For 7 point defects in crystals that contain oxygen, the substitution energy, change in volume per atom, distance to the site's neighbours and density of states near the Fermi level were calculated with PBEsol using the unnamed plane-wave code and are given below.

| crystal | crystal structure | defect | substitution energy (eV) | change in volume (%) | mean distance to neighbours (Å) | DOS within 0.4 eV of the Fermi level (states/eV per atom) |
|---|---|---|---|---|---|---|
| CoPtO2 | R-3m | F-doped, cell of 28 atoms | 1.2 | 1.260 | 2.008 | 0.4 |
| Zr3O | P6_322 | F-doped, cell of 24 atoms | 2.1 | 0.813 | 2.333 | 0.7 |
| PbO2 | Pnma | Sn-doped, cell of 24 atoms | -2.2 | -1.563 | 2.175 | 0.5 |
| IrO2 | P4_2/mnm | Lu-doped, cell of 24 atoms | -5.7 | 3.638 | 2.111 | 0.5 |
| Ba2CuO3 | Immm | S-doped, cell of 30 atoms | 2.3 | 4.024 | 2.244 | 0.1 |
| RuO2 | P4_2/mnm | Se-doped, cell of 24 atoms | 3.8 | 5.260 | 2.236 | 0.6 |
| SrCaRu2O6 | Amm2 | P-doped, cell of 30 atoms | 5.0 | 4.814 | 2.035 | 0.7 |

At the extremes of distance to the site's neighbours lie F-doped Zr3O, with 2.333 Å, and F-doped CoPtO2, with 2.008 Å. Across these crystals, the distance to the site's neighbours does not follow the density of states near the Fermi level in any evident way. Defect energies are referenced to the pure elements as reservoirs for exchanged atoms, and all defects are neutral.